## Calculated values: density, mean nearest-neighbour distance and density of states at the Fermi level of crystals of three elements

The following 11 crystals of three elements are shown with density, mean nearest-neighbour distance and density of states at the Fermi level. The calculations used LDA and were run in GPAW. The mean atomic mass was not calculated with the other values. It is taken from the formula.

| crystal | structure | density (g/cm³) | mean nearest-neighbour distance (Å) | mean atomic mass (u) | DOS at the Fermi level (states/eV per atom) |
|---|---|---|---|---|---|
| Al2AsP | R-3m | 3.97 | 2.53 | 40 | 0.319 |
| NbMoS4 | P-6m2 | 5.01 | 2.41 | 53 | 0.421 |
| SrNbO3 | cubic perovskite | 6.06 | 2.15 | 46 | 0.229 |
| CaHfSi2 | Amm2 | 6.13 | 2.59 | 69 | 0.429 |
| NiPdSi2 | Pmn2_1 | 7.07 | 2.31 | 55 | 0.294 |
| CuBiH4 | Cmmm | 7.19 | 1.75 | 46 | 0.212 |
| NiPdSn2 | Pmn2_1 | 9.72 | 2.56 | 101 | 0.260 |
| ZnPtGe2 | P-3m1 | 9.88 | 2.53 | 101 | 0.412 |
| ZnPtSb2 | P-3m1 | 10.17 | 2.64 | 126 | 0.393 |
| ZnPtSn2 | P-3m1 | 10.35 | 2.63 | 124 | 0.360 |
| TaNbSb2 | Imm2 | 10.66 | 2.75 | 129 | 0.115 |

Sorting these crystals by density gives no clear order in density of states at the Fermi level. CaHfSi2 has the highest density of states at the Fermi level in the table, 0.429 states/eV per atom. TaNbSb2 has the lowest density of states at the Fermi level, 0.115 states/eV per atom.